## Electron affinity and ionisation energy in a set of films with (0001) faces

GPAW 26.7.0 was used with PBE for all entries. The table holds electron affinity and ionisation energy. It covers 19 films with (0001) faces.

| crystal | crystal structure | film | electron affinity (eV) | ionisation energy (eV) |
|---|---|---|---|---|
| K3P(0001) | P6_3/mmc | 10.1 Å | 1.8 | 2.1 |
| Na3P(0001) | P6_3/mmc | 4.4 Å | 2.1 | 2.6 |
| NaMo3S3(0001) | P6_3/m | 4.4 Å | 4.0 | 4.1 |
| InCu3O2(0001) | R-3m | 13.1 Å | 4.0 | 4.4 |
| Ge(0001) | P6_3/mmc | 10.1 Å, H-capped | 4.3 | 4.4 |
| Ge3H(0001) | – | 10 Å, H-capped, H at the surface | 4.3 | 4.4 |
| NaMo3Se3(0001) | P6_3/m | 9.0 Å | 4.4 | 4.5 |
| Ti3Se4(0001) | P6_3/m | 5.3 Å | 4.3 | 4.5 |
| Si(0001) | P6_3/mmc | 9.5 Å, H-capped | 3.7 | 4.6 |
| GeSn(0001) | R-3m | 7.2 Å, H-capped | 4.6 | 4.7 |
| TiNiO3(0001) | R-3 | 9.2 Å | 4.8 | 5.3 |
| Si15As2N18(0001) | – | 7 Å, As at the surface | 4.2 | 5.3 |
| Te(0001) | P3_121 | 5.9 Å | 5.2 | 5.6 |
| In2O3(0001) | R-3c | 4.9 Å | 4.5 | 5.6 |
| In2Se3(0001) | R-3c | 6.3 Å | 5.0 | 5.7 |
| ZnSnO3(0001) | R-3 | 4.8 Å | 4.3 | 6.7 |
| GaIn3O6(0001) | – | 10 Å, Ga at the surface | 5.5 | 7.1 |
| Si2SO3(0001) | – | 7 Å, S at the surface | 4.3 | 7.1 |
| GeO2(0001) | P3_121 | 9.6 Å | 4.9 | 8.2 |

The electron affinity tends to follow the ionisation energy. Crystals whose ionisation energy is higher mostly have an electron affinity that is larger. Not every pair fits. Si2SO3(0001) has the higher ionisation energy, 7.1 eV compared with 5.3 eV for TiNiO3(0001). Its electron affinity, 4.3 eV, is smaller than the 4.8 eV of TiNiO3(0001). 7 of the crystals contain oxygen. Their mean ionisation energy is 6.3 eV. For the others it is 4.4 eV.